Below are calculated values for 17 crystals that contain palladium. The table gives the density and mean nearest-neighbour distance, computed with r2SCAN in VASP.

| crystal | structure | density (g/cm³) | mean nearest-neighbour distance (Å) |
|---|---|---|---|
| Au5Pd | R32 | 17.622 | 2.8575 |
| PdPt | Imma | 16.567 | 2.7715 |
| TlAuPd2 | P4_2/mmc | 14.601 | 2.8305 |
| InPd12Pb3 | Im-3m | 12.487 | 2.8517 |
| ThPd3 | P6_3/mmc | 12.331 | 2.8924 |
| InPd6Pb | P4/mmm | 12.072 | 2.8312 |
| Co3PdPt2O6 | C2/m | 10.366 | 1.9221 |
| PdRuGe | P4/nmm | 10.122 | 2.4511 |
| Pd3Bi2Se2 | C2/m | 9.501 | 2.5735 |
| Pd4SiGe3 | Pm | 8.811 | 2.4752 |
| Ni5Pd3Si2Ge2 | P3m1 | 8.783 | 2.3742 |
| Ta2PdO6 | Cmmm | 8.710 | 1.9694 |
| Ni3PdGe4 | Pm | 8.474 | 2.3648 |
| AuPdSn8 | P2/c | 8.377 | 2.8280 |
| Co6Pd2Si7Ge | Pm | 6.972 | 2.2828 |
| LiAgPdH2 | Cmcm | 6.890 | 1.8228 |
| ZrNi2PdSi4 | Pm | 6.216 | 2.3659 |

The largest mean nearest-neighbour distance belongs to ThPd3, at 2.8924 Å. The smallest belongs to LiAgPdH2, at 1.8228 Å. In general, a higher density goes with a larger mean nearest-neighbour distance. Co3PdPt2O6 and AuPdSn8 go against this. Co3PdPt2O6 has a higher density (10.366 g/cm³ against 8.377 g/cm³), yet its mean nearest-neighbour distance is smaller (1.9221 Å against 2.8280 Å).